# Table of mean nearest-neighbour distance, minimum direct gap and electron affinity for films with (010) faces that contain selenium

This table contains calculated values of mean nearest-neighbour distance, minimum direct gap and electron affinity for 9 films with (010) faces that contain selenium. The calculations used PBEsol and were carried out in GPAW.

```
crystal            crystal structure    film  mean nearest-neighbour distance (Å)  minimum direct gap (eV)  electron affinity (eV)
Cu2GeSe3(010)                     Cc  11.8 Å                                2.367                     0.26                    4.75
GeSe2(010)                      Fdd2  21.6 Å                                2.379                     1.39                    4.48
Ca2Ge2Te3Se3(010)                 Cm   7.2 Å                                2.654                     0.53                    4.37
Ge3Sn2Te3Se2(010)                 Cm   6.3 Å                                2.655                     0.21                    4.30
Ga2Se3(010)                       Cc  11.7 Å                                2.379                     1.37                    4.13
Zn2BeSeS2(010)                  Imm2  11.1 Å                                2.181                     2.59                    3.23
Mg2SeS(010)                     Pmmn  10.6 Å                                2.597                     2.44                    3.05
Rb2CaHfSe4(010)                 C2/m   4.0 Å                                2.806                     2.48                    2.58
CsGaSe3(010)                  P2_1/c  12.8 Å                                2.632                     1.89                    2.50
```

Minimum direct gap and electron affinity tend to move in opposite directions in this table. Compare Zn2BeSeS2(010) (minimum direct gap 2.59 eV, electron affinity 3.23 eV) with CsGaSe3(010) (minimum direct gap 1.89 eV, electron affinity 2.50 eV). Here the crystal with the larger minimum direct gap has the larger electron affinity. The comparison of GeSe2(010) with Ge3Sn2Te3Se2(010) gives a further deviation. Although the minimum direct gap of GeSe2(010) is larger (1.39 eV against 0.21 eV), the electron affinity of GeSe2(010) is larger (4.48 eV against 4.30 eV). Averaged over the 4 crystals that contain germanium, the minimum direct gap is 0.60 eV. Averaged over the rest, it is 2.15 eV.